Films with (11-20) faces that contain arsenic: mean nearest-neighbour distance and surface energy

The table below lists the mean nearest-neighbour distance and surface energy of 15 films with (11-20) faces that contain arsenic, all calculated at the PET-MAD-S 1.6+D3(BJ) level with UPET.

```json
[
  {"crystal": "Al4SbAs3(11-20)", "crystal structure": "R3m", "film": "6.2 Å", "mean nearest-neighbour distance (Å)": 2.46, "surface energy (J/m²)": 0.91},
  {"crystal": "AlBSbAs(11-20)", "crystal structure": "R3m", "film": "7.8 Å", "mean nearest-neighbour distance (Å)": 2.19, "surface energy (J/m²)": 1.04},
  {"crystal": "Al3Ga2As5(11-20)", "crystal structure": "R3m", "film": "6.1 Å", "mean nearest-neighbour distance (Å)": 2.43, "surface energy (J/m²)": 0.97},
  {"crystal": "GaAlAs2(11-20)", "crystal structure": "P3m1", "film": "6.0 Å", "mean nearest-neighbour distance (Å)": 2.42, "surface energy (J/m²)": 0.88},
  {"crystal": "In5As2P3(11-20)", "crystal structure": "R3m", "film": "4.2 Å", "mean nearest-neighbour distance (Å)": 2.52, "surface energy (J/m²)": 0.66},
  {"crystal": "KAsF6(11-20)", "crystal structure": "R-3", "film": "7.4 Å", "mean nearest-neighbour distance (Å)": 1.87, "surface energy (J/m²)": 0.20},
  {"crystal": "Al2SbAs(11-20)", "crystal structure": "R3m", "film": "18.7 Å", "mean nearest-neighbour distance (Å)": 2.50, "surface energy (J/m²)": 0.79},
  {"crystal": "GaInAsP(11-20)", "crystal structure": "P3m1", "film": "4.1 Å", "mean nearest-neighbour distance (Å)": 2.38, "surface energy (J/m²)": 0.58},
  {"crystal": "Al3GaAsP3(11-20)", "crystal structure": "R3m", "film": "9.7 Å", "mean nearest-neighbour distance (Å)": 2.35, "surface energy (J/m²)": 1.08},
  {"crystal": "Ga2AsP(11-20)", "crystal structure": "P3m1", "film": "3.9 Å", "mean nearest-neighbour distance (Å)": 2.32, "surface energy (J/m²)": 0.71},
  {"crystal": "In2AsP(11-20)", "crystal structure": "R3m", "film": "8.5 Å", "mean nearest-neighbour distance (Å)": 2.55, "surface energy (J/m²)": 0.76},
  {"crystal": "AlGaInAs3(11-20)", "crystal structure": "P3m1", "film": "10.4 Å", "mean nearest-neighbour distance (Å)": 2.46, "surface energy (J/m²)": 0.79},
  {"crystal": "In5As3P2(11-20)", "crystal structure": "R3m", "film": "4.3 Å", "mean nearest-neighbour distance (Å)": 2.54, "surface energy (J/m²)": 0.64},
  {"crystal": "AlGa3As3P(11-20)", "crystal structure": "R3m", "film": "7.9 Å", "mean nearest-neighbour distance (Å)": 2.39, "surface energy (J/m²)": 0.90},
  {"crystal": "Ga5SbAs4(11-20)", "crystal structure": "R3m", "film": "6.2 Å", "mean nearest-neighbour distance (Å)": 2.45, "surface energy (J/m²)": 0.80}
]
```

Knowing the mean nearest-neighbour distance of a crystal in this set would tell one little about its surface energy. The surface energy ranges from 0.20 J/m² for KAsF6(11-20) to 1.08 J/m² for Al3GaAsP3(11-20).